Calculated mean nearest-neighbour distance and density of crystals that contain germanium

This table holds calculated values of the mean nearest-neighbour distance and density for 14 crystals that contain germanium, obtained with PBEsol in GPAW. The mean atomic mass in the table is not a result of the calculations but follows from the formula.

```
crystal,structure,mean nearest-neighbour distance (Å),density (g/cm³),mean atomic mass (u)
Si2Ge,Cm,2.38,3.398,42.93
Si10GePb,Cm,2.38,3.595,46.72
SiGe,Ama2,2.38,3.900,50.36
SiGe,Pbcm,2.38,3.904,50.36
Li2GeTe3,Imm2,2.61,4.386,78.22
BaMg2Ge2,I4/mmm,2.86,4.521,66.24
Ge4SeS3,Pm,2.55,4.853,58.21
SiGe5Sn2,Ama2,2.48,5.175,78.58
Ti3Co2NiSi2Ge,Pm,2.40,6.420,49.88
SrZrCo4Ge4,C2/m,2.43,7.623,70.51
Co2NiGe6,P-3m1,2.41,7.661,68.04
Cu2Ge,P4/nmm,2.45,8.207,66.57
MoGe,P2_13,2.48,9.270,84.29
IrMoGe2,P2_1,2.48,12.096,108.36
```

Where the mean nearest-neighbour distance is larger, the mean atomic mass is mostly higher too. BaMg2Ge2 and SiGe5Sn2 go against this tendency: BaMg2Ge2 has the larger mean nearest-neighbour distance (2.86 Å against 2.48 Å), yet its mean atomic mass is lower (66.24 u against 78.58 u).